## Calculated bulk modulus, elastic constant C33 and elastic constant C44 for crystals of space group P-6m2

This table covers 10 crystals of space group P-6m2. Its columns hold the bulk modulus, elastic constant C33 and elastic constant C44, which we obtain from PBEsol calculations in the unnamed code.

```
crystal	bulk modulus (GPa)	C33 (GPa)	C44 (GPa)
Nb5MoN6	345.9	646.97	176
Zr2TaNbN4	304.1	593.54	149
Zr2TiNbN4	285.0	581.65	116
NbVRuC	262.8	481.52	46
NbAlC2	229.6	490.70	85
Au2PdPt	207.6	297.38	30
TiTaSi2	169.8	352.12	124
ScAl3C3	129.7	228.07	3
LaPtSb	96.9	103.34	38
VTl2CS	80.0	162.75	16
```

On the whole, the crystals with the higher elastic constant C33 also have the higher bulk modulus. NbAlC2 and NbVRuC break the tendency. The elastic constant C33 is higher for NbAlC2 (490.70 GPa, against 481.52 GPa), while the bulk modulus is lower for NbAlC2 (229.6 GPa, against 262.8 GPa). The mean bulk modulus comes to 285.5 GPa for the 5 crystals that contain niobium, against 136.8 GPa for the rest.